**Computed density, formation energy, lattice parameter a and band gap for a set of crystals of space group P6_3/mmc**

Calculated values of the density, formation energy, lattice parameter a and band gap are presented for 6 crystals of space group P6_3/mmc. The calculations were carried out with VASP at the MS-PBEl level.

\begin{tabular}{lrrrr}
\hline
crystal & density (g/cm³) & formation energy (eV/atom) & a (Å) & band gap (eV) \\
\hline
LiYO2 & 3.486 & -2.860 & 3.490 & 3.8 \\
YCuO2 & 4.891 & -2.365 & 3.559 & 2.8 \\
YAuO2 & 7.867 & -2.224 & 3.595 & 2.8 \\
YAgO2 & 5.662 & -2.277 & 3.538 & 2.7 \\
CsYO2 & 4.979 & -2.404 & 3.584 & 1.5 \\
NbS & 5.521 & -0.343 & 4.163 & 0.0 \\
\hline
\end{tabular}

A higher formation energy is, for the most part, accompanied by a higher density. YCuO2 and CsYO2 run counter to this tendency. The formation energy of YCuO2 (-2.365 eV/atom) exceeds that of CsYO2 (-2.404 eV/atom), whereas the density of YCuO2 (4.891 g/cm³) is lower than that of CsYO2 (4.979 g/cm³). The highest formation energy in the table belongs to NbS (-0.343 eV/atom), and the lowest to LiYO2 (-2.860 eV/atom). Along the series YCuO2 -2.365 eV/atom, YAgO2 -2.277 eV/atom, YAuO2 -2.224 eV/atom, in which a single element is replaced by the one below it in its group, the formation energy increases at every step.